## Computed linear thermal expansion coefficient at 300 K, Grüneisen parameter, entropy at 298 K and transverse speed of sound across crystals of space group Imm2

For 8 crystals of space group Imm2, linear thermal expansion coefficient at 300 K, Grüneisen parameter, entropy at 298 K and transverse speed of sound were computed with UPET at the PET-OMAD-S level and are collected below.

| crystal | linear thermal expansion at 300 K (×10⁻⁶/K) | Grüneisen parameter at 300 K | entropy at 298 K (J/(K·mol of atoms)) | transverse speed of sound (km/s) |
|---|---|---|---|---|
| SiSn | 4.1 | 0.49 | 32.94 | 2.34 |
| In3Sb2P | 4.7 | 0.53 | 40.73 | 1.96 |
| In3AsP2 | 4.5 | 0.56 | 34.45 | 2.41 |
| B3SbAs2 | 4.1 | 0.74 | 18.25 | 4.00 |
| SiC | 3.1 | 0.75 | 10.60 | 6.19 |
| B3P2N | 3.1 | 0.78 | 8.69 | 7.28 |
| Sc3AlN4 | 7.1 | 1.47 | 15.06 | 4.57 |
| AlNiCu | 12.9 | 1.82 | 28.25 | 2.81 |

- We find the lowest transverse speed of sound for In3Sb2P, 1.96 km/s, and the highest for B3P2N, 7.28 km/s.
- In general, entropy at 298 K falls as transverse speed of sound rises in this set.
- An exception is In3AsP2, whose transverse speed of sound of 2.41 km/s exceeds that of SiSn (2.34 km/s), yet whose entropy at 298 K (34.45 J/(K·mol of atoms)) is higher than that of SiSn (32.94 J/(K·mol of atoms)).